Calculated minimum direct gaps for crystals of space group Cm

Take 8 crystals of space group Cm. Their minimum direct gaps were worked out with HSE06@PBE in GPAW 26.7.0, and that is what the table shows. All crystal structures had been relaxed with r2SCAN before these calculations were run. The mean atomic mass is just the formula worked out, not something the calculations produce.

| crystal | mean atomic mass (u) | minimum direct gap (eV) |
|---|---|---|
| AlGaIn2O6 | 42.2 | 3.52 |
| Al5SbAs5P | 55.2 | 1.22 |
| ZnCdHgSe3 | 102.5 | 0.95 |
| Ge4SnTe4Se | 99.9 | 0.70 |
| AlB3P4 | 22.9 | 1.60 |
| Mg3HgSe2S2 | 61.9 | 2.24 |
| Al3InO6 | 29.2 | 5.30 |
| ZnHgS2 | 82.5 | 1.46 |

If you run down the column, Al3InO6 has the largest minimum direct gap at 5.30 eV, and Ge4SnTe4Se has the smallest at 0.70 eV. Looking across the table, a higher mean atomic mass tends to come with a smaller minimum direct gap. An exception is AlGaIn2O6: its mean atomic mass is higher than that of AlB3P4 (42.2 u against 22.9 u), yet its minimum direct gap is larger (3.52 eV against 1.60 eV).